Distance to the site's neighbours, change in volume per atom and maximum gap near the Fermi level of indium-doped crystals from calculation

The table below collects the calculated distance to the site's neighbours, change in volume per atom and maximum gap near the Fermi level of 21 indium-doped crystals, obtained with r2SCAN in the unnamed plane-wave code.

| crystal | crystal structure | defect | mean distance to neighbours (Å) | change in volume (%) | max. gap near the Fermi level (eV) |
|---|---|---|---|---|---|
| MgZnSi2O6 | R3 | In-doped, cell of 40 atoms | 2.087 | 4.07 | 4.7 |
| Si3N4 | P31c | In-doped, cell of 28 atoms | 2.037 | 4.94 | 4.3 |
| SiS2 | I-42d | In-doped, cell of 48 atoms | 2.453 | 1.42 | 3.4 |
| ZnSiN2 | I-42d | In-doped, cell of 32 atoms | 2.160 | 2.86 | 3.2 |
| Zn2SiSnO6 | R3 | In-doped, cell of 40 atoms | 2.102 | 2.98 | 2.8 |
| GeO2 | P4_12_12 | In-doped, cell of 24 atoms | 2.041 | 1.87 | 2.5 |
| La2Ti2O7 | Cmc2_1 | In-doped, cell of 44 atoms | 2.114 | 1.36 | 2.4 |
| ScZn3AlO6 | R3m | In-doped, cell of 44 atoms | 2.099 | 1.88 | 2.1 |
| MgZnO2 | Cmmm | In-doped, +1.6% biaxial strain in the (001) plane, cell of 32 atoms | 2.105 | 1.65 | 2.1 |
| BaCaW2O8 | I-4 | In-doped, cell of 48 atoms | 2.575 | 0.24 | 2.1 |
| ZnH4SeN2 | P2_1 | In-doped, cell of 32 atoms | 2.371 | 6.43 | 1.9 |
| Mg2Zn3O5 | Imm2 | In-doped, cell of 30 atoms | 2.102 | 2.89 | 1.6 |
| SrLu2O4 | Cmcm | In-doped, cell of 28 atoms | 2.612 | 0.14 | 1.5 |
| BeCd3Se2S2 | Cmm2 | In-doped, cell of 32 atoms | 2.631 | 4.26 | 1.4 |
| MgZnCd2TeS3 | Pm | In-doped, cell of 32 atoms | 2.689 | 1.15 | 1.4 |
| SrCaZn4P4 | C2/m | In-doped, cell of 30 atoms | 2.555 | 2.12 | 1.0 |
| SrSnS3 | Pnma | In-doped, cell of 40 atoms | 2.640 | -0.04 | 0.9 |
| HfTiPb2O6 | I4mm | In-doped, cell of 40 atoms | 2.651 | 0.00 | 0.9 |
| Ga6Sb2AsP3 | C2 | In-doped, cell of 36 atoms | 2.640 | 1.26 | 0.7 |
| Mg2Zn2Hg3Te7 | Cm | In-doped, cell of 28 atoms | 2.897 | 2.75 | 0.7 |
| SiGe | P1 | In-doped, cell of 48 atoms | 2.552 | 1.21 | 0.5 |

Broadly, the maximum gap near the Fermi level and the distance to the site's neighbours move in opposite directions, with some exceptions. One exception is In-doped MgZnCd2TeS3: its maximum gap near the Fermi level is larger than that of In-doped SiGe (1.4 eV against 0.5 eV), yet its distance to the site's neighbours, 2.689 Å, is larger than that of In-doped SiGe, 2.552 Å. In-doped SiS2 and In-doped ScZn3AlO6 likewise run against the tendency, since In-doped SiS2 combines a larger maximum gap near the Fermi level (3.4 eV versus 2.1 eV for In-doped ScZn3AlO6) with a distance to the site's neighbours of 2.453 Å, which is larger than the 2.099 Å found for In-doped ScZn3AlO6. Of the crystals listed, In-doped Mg2Zn2Hg3Te7 has the largest distance to the site's neighbours, 2.897 Å, and In-doped Si3N4 the smallest, 2.037 Å.